This section reports the band gap, maximum zone-centre phonon frequency without LO shift, density and volume per atom of 15 crystals of space group I-4m2 that contain arsenic. The values were computed at the PBEsol level using GPAW.

| crystal | band gap (eV) | max. phonon at Γ, no LO shift (cm⁻¹) | density (g/cm³) | volume per atom (Å³) |
|---|---|---|---|---|
| SrNiCuAs2 | 0.00 | 228 | 6.75 | 17.693 |
| Al2InAs2N | 0.00 | 434 | 4.85 | 18.992 |
| Ga2BAs3 | 0.48 | 582 | 5.29 | 19.632 |
| Al2BAs3 | 0.69 | 581 | 4.08 | 19.660 |
| Al2InAsP2 | 1.41 | 420 | 3.71 | 22.811 |
| AlGa2As3 | 0.81 | 372 | 4.70 | 23.012 |
| AlIn2AsP2 | 0.87 | 397 | 4.47 | 24.377 |
| Al2InAs3 | 0.99 | 368 | 4.44 | 24.531 |
| Ga2InAs3 | 0.00 | 255 | 5.38 | 24.654 |
| Al2GaSbAs2 | 0.92 | 365 | 4.39 | 24.945 |
| RbZrFeAs2 | 0.00 | 279 | 5.02 | 25.293 |
| GaIn2As3 | 0.00 | 245 | 5.51 | 26.320 |
| Ga3Sb2As | 0.00 | 242 | 5.47 | 26.672 |
| Al3Sb2As | 0.91 | 350 | 4.10 | 26.955 |
| In3Sb2As | 0.00 | 196 | 5.71 | 32.129 |

In general, the band gap falls as the density rises, though not in every case. The tendency does not hold for Al2InAs3 and Al2BAs3: Al2InAs3 has the higher density, 4.44 g/cm³ against 4.08 g/cm³, but a larger band gap, 0.99 eV against 0.69 eV. The tendency is broken once more by Ga2BAs3 in comparison with Al2InAs2N. Of the two, Ga2BAs3 shows the higher density, 5.29 g/cm³ as opposed to 4.85 g/cm³. Its band gap of 0.48 eV is larger than that of Al2InAs2N, which is 0.00 eV.